Consider 10 crystals that contain sulfur. For each of them, formation energy and mean nearest-neighbour distance were calculated with PBEsol, using the unnamed plane-wave code, and the results are collected in the table.

```
crystal	structure	formation energy (eV/atom)	mean nearest-neighbour distance (Å)
SrZr2PbS6	Pmm2	-1.40	2.539
Si2SnCS8	P3m1	0.21	2.002
Lu2NiSiS6	P4/mmm	-0.77	2.369
Zr3S	R-3c	-0.83	2.450
NiCuSeS	P3m1	-0.20	2.241
LaNbS4	I4_1/a	-1.34	2.393
BaNbS3	P6_3/mmc	-1.57	2.658
Cu2BiSbS4	Pmn2_1	-0.31	2.334
Li3TaSe3S	R3m	-1.02	2.392
Zn6SeS5	C2/m	-0.53	2.479
```

If the rows are compared pairwise, the one with the larger mean nearest-neighbour distance usually has the lower formation energy. Compare Zn6SeS5 with Li3TaSe3S. With 2.479 Å against 2.392 Å, Zn6SeS5 has the larger mean nearest-neighbour distance, and still its formation energy is higher: −0.53 eV/atom against −1.02 eV/atom. Of all entries, Si2SnCS8 shows the highest formation energy (0.21 eV/atom), while BaNbS3 shows the lowest (−1.57 eV/atom).